**Overview of effective electron mass and band gap for crystals of four elements**

I've put the effective electron mass and band gap of 8 crystals of four elements into the table below. The figures come from r2SCAN calculations run in VASP. These calculations start from structures relaxed earlier with HSE06+D3. Unlike the other values, the mean atomic mass does not depend on the calculations, only on the formula.

| crystal | mean atomic mass (u) | electron mass (mₑ) | band gap (eV) |
|---|---|---|---|
| H4SeCN2 (Pmc2_1) | 15.4 | 1.895 | 3.3 |
| Bi2TeSeS (C2/m) | 131.3 | 0.139 | 0.6 |
| H3C4S3N (P2_1/c) | 14.7 | 1.032 | 0.8 |
| H4CSN2 (P-42_1m) | 9.5 | 1.760 | 4.1 |
| Bi6Te3Se4S2 (P-1) | 134.4 | 0.166 | 1.3 |
| SiH9C3Cl (P2_1/m) | 7.8 | 0.542 | 6.4 |
| Sb6Te3Se4S2 (P-1) | 99.6 | 0.161 | 0.9 |
| H4CN2O (P-42_1m) | 7.5 | 0.772 | 5.7 |

If you compare two crystals, the one with the higher mean atomic mass usually has the smaller band gap. Bi6Te3Se4S2 has a higher mean atomic mass than H3C4S3N (134.4 u against 14.7 u), but its band gap, 1.3 eV, is larger than that of H3C4S3N, 0.8 eV. The 5 crystals that contain sulfur have a mean band gap of 1.5 eV, compared with 5.1 eV for the rest.